The table below contains 16 crystals that contain magnesium, together with their bulk modulus and Young's modulus as calculated in MACE with MACE-MPA-0.

| crystal | bulk modulus (GPa) | Young's modulus (GPa) |
|---|---|---|
| Mg2Zn2CdTe5 (Imm2) | 38.61 | 39.4 |
| SrMgTe2 (R-3m) | 39.08 | 51.8 |
| LuMg2 (cubic Laves) | 41.40 | 61.9 |
| MgAl2Ga (I-4m2) | 58.38 | 52.2 |
| MgSe (rock salt) | 62.24 | 103.1 |
| Mg12Co5Ni (C222) | 63.46 | 65.9 |
| MgAu (CsCl type) | 74.80 | 74.0 |
| Mg2NiAu (P4/mmm) | 81.27 | 83.2 |
| MgGaCu2 (I-4m2) | 82.56 | 66.5 |
| Mg3Pd3P4 (P-43m) | 86.80 | 65.1 |
| Mg3ZnHg2O6 (C2) | 95.73 | 83.0 |
| MgZnSiO4 (I2_12_12_1) | 112.46 | 112.9 |
| MgAgBO3 (P6_3/mmc) | 114.87 | 90.4 |
| MgZnCdSnO4 (Pmmm) | 118.69 | 94.7 |
| Mg4SiGe3N8 (P1) | 132.94 | 159.1 |
| MgZn3CoO5 (Imm2) | 160.94 | 166.3 |

The Young's modulus is highest for MgZn3CoO5, at 166.3 GPa, and lowest for Mg2Zn2CdTe5, at 39.4 GPa. The table shows a tendency for the bulk modulus to be higher in crystals whose Young's modulus is higher. One exception concerns MgSe and Mg3Pd3P4. The Young's modulus is higher for MgSe (103.1 GPa) than for Mg3Pd3P4 (65.1 GPa), while the bulk modulus of MgSe, at 62.24 GPa, is lower than that of Mg3Pd3P4, at 86.80 GPa. The 5 crystals that contain oxygen have a mean Young's modulus of 109.5 GPa, while the others have a mean of 74.7 GPa.